**Crystals of space group Pm and their calculated band gaps**

Calculations with HSE06+D3(BJ), carried out in VASP, provide the band gaps of the 10 crystals of space group Pm listed in the table below. The crystal structures used in these calculations had previously been relaxed with r2SCAN+D3(BJ). The mean atomic mass requires no calculation. It is obtained from the formula of each crystal.

<table>
<tr><th>crystal</th><th>mean atomic mass (u)</th><th>band gap (eV)</th></tr>
<tr><td>ZnSnO2</td><td>54.02</td><td>0.75</td></tr>
<tr><td>TaWSe2S2</td><td>97.81</td><td>0.00</td></tr>
<tr><td>ReWSe2S2</td><td>98.69</td><td>0.00</td></tr>
<tr><td>NbRhTe2Se2</td><td>101.49</td><td>0.00</td></tr>
<tr><td>Ti2Te5Se</td><td>101.59</td><td>0.00</td></tr>
<tr><td>Bi4Sb4TeSe5S6</td><td>101.89</td><td>0.55</td></tr>
<tr><td>Bi2Sb2TeSe2S3</td><td>104.32</td><td>0.74</td></tr>
<tr><td>Hg4SeS3</td><td>122.19</td><td>2.15</td></tr>
<tr><td>Hg4Se3S</td><td>133.92</td><td>1.85</td></tr>
<tr><td>Bi3SbTe6</td><td>151.43</td><td>0.76</td></tr>
</table>

In most cases, a higher mean atomic mass is accompanied by a larger band gap. The tendency does not hold for Ti2Te5Se and ZnSnO2. The mean atomic mass is 101.59 u for Ti2Te5Se and 54.02 u for ZnSnO2, but the band gap of Ti2Te5Se, 0.00 eV, is smaller than the 0.75 eV of ZnSnO2.